Crystals that contain lithium, calculated minimum direct gap and volume per atom

The table lists the minimum direct gap and volume per atom of 9 crystals that contain lithium, calculated with PBE+D3(BJ) in Quantum ESPRESSO.

```
crystal        structure  minimum direct gap (eV)  volume per atom (Å³)
Li2As3              C2/m                      0.5                  21.3
LiAuICl             Pmm2                      1.3                  26.2
LiSbO2              P4mm                      1.6                  14.0
Li2CuBr2Cl          P3m1                      2.2                  18.2
LiNO3                R3m                      2.5                  11.3
Li2TeO3             C2/c                      3.5                  13.0
Li2Se       antifluorite                      3.7                  16.7
Li2S        antifluorite                      4.6                  14.4
LiAlO2              R-3m                      6.6                   8.0
```

- The table shows a tendency for the minimum direct gap and the volume per atom to vary in opposite directions.
- Li2S and LiNO3 are one exception. Li2S has the larger minimum direct gap of the two, 4.6 eV compared with 2.5 eV, while its volume per atom, 14.4 Å³, is larger than that of LiNO3, 11.3 Å³.
- The tendency is also not followed by Li2Se relative to LiSbO2: with a larger minimum direct gap (3.7 eV as opposed to 1.6 eV), Li2Se has a larger volume per atom (16.7 Å³ as opposed to 14.0 Å³).
- LiAlO2 has the largest minimum direct gap in the table, 6.6 eV. The smallest value, 0.5 eV, belongs to Li2As3.